## A survey of work function and density of states near the Fermi level in films with (11-20) faces

The table summarizes rev-vdW-DF2 results from CP2K for the work function and density of states near the Fermi level of 12 films with (11-20) faces. Before these calculations, all structures were relaxed with PBE.

| crystal | crystal structure | film | work function (eV) | DOS within 0.2 eV of the Fermi level (states/eV per atom) |
|---|---|---|---|---|
| Cd3TeS2(11-20) | P-3m1 | 6.0 Å | 5.01 | 0.47 |
| CoPtO2(11-20) | R-3m | 4.3 Å | 4.99 | 0.88 |
| MoSiC2(11-20) | P6_3mc | 6.2 Å | 4.94 | 0.42 |
| MoP(11-20) | WC type | 6.5 Å | 4.88 | 0.79 |
| TaSiC2(11-20) | R3m | 4.8 Å | 4.68 | 0.29 |
| Nb2MoCN2(11-20) | P-6m2 | 7.4 Å | 4.38 | 0.61 |
| VAlC2(11-20) | P3m1 | 5.1 Å | 4.34 | 0.38 |
| AlInBi2(11-20) | R-3m | 6.4 Å | 4.23 | 0.74 |
| HfNbC2(11-20) | R-3m | 4.8 Å | 4.08 | 0.58 |
| HfTaC2(11-20) | R-3m | 9.7 Å | 4.05 | 0.38 |
| ZrMoN2(11-20) | P-6m2 | 9.0 Å | 3.95 | 0.67 |
| LaY(11-20) | R3m | 5.5 Å | 2.96 | 2.02 |

For these crystals, the density of states near the Fermi level and the work function appear to vary independently of each other. The work function spans from 2.96 eV for LaY(11-20) up to 5.01 eV for Cd3TeS2(11-20).